The table below lists the band gaps of 19 crystals that contain indium, calculated at the HSE06 level with VASP 6.6.1. The geometries were taken from earlier relaxations performed with r2SCAN. The column of mean atomic masses is derived from the formulas and is not a result of the calculations.

```
crystal      structure  band gap (eV)  mean atomic mass (u)
AlGa2In2Sb5        R3m            0.3                 100.5
InCuPd2        Heusler            0.0                  97.8
AlIn5Sb2As4       Pmm2            0.5                  95.4
In3SbP2           Imm2            0.7                  88.0
Al4InSb5           R3m            1.6                  83.2
In3AsP2           Pmm2            1.0                  80.2
Ga2InAs3          Imm2            0.9                  79.8
AlGaIn2As4        Amm2            1.0                  78.3
In2SeS2           Imm2            1.2                  74.5
AlInAs2          P-4m2            1.5                  72.9
AlInSbN          P-4m2            0.0                  69.4
AlIn2P3           P3m1            2.0                  58.3
Al2InNi3         P-3m1            0.0                  57.5
RbKInCuCl6        R-3m            1.2                  51.6
AlGaIn2N4         P3m1            1.5                  47.8
Sc3InN4           P2/c            2.2                  38.2
LiMg2InS4        I-42m            3.8                  37.3
Sc2AlInN4         C2/m            2.8                  36.0
Sc3Al2InN6        Pmm2            2.2                  32.3
```

A smaller band gap is mostly found in crystals whose mean atomic mass is higher. This trend does not hold for every pair, however. Of Al4InSb5 and Al2InNi3, Al4InSb5 has the higher mean atomic mass (83.2 u against 57.5 u), yet its band gap (1.6 eV) is larger than that of Al2InNi3 (0.0 eV). These calculations do not establish that all of the crystals can be made. Some of them exist only on paper.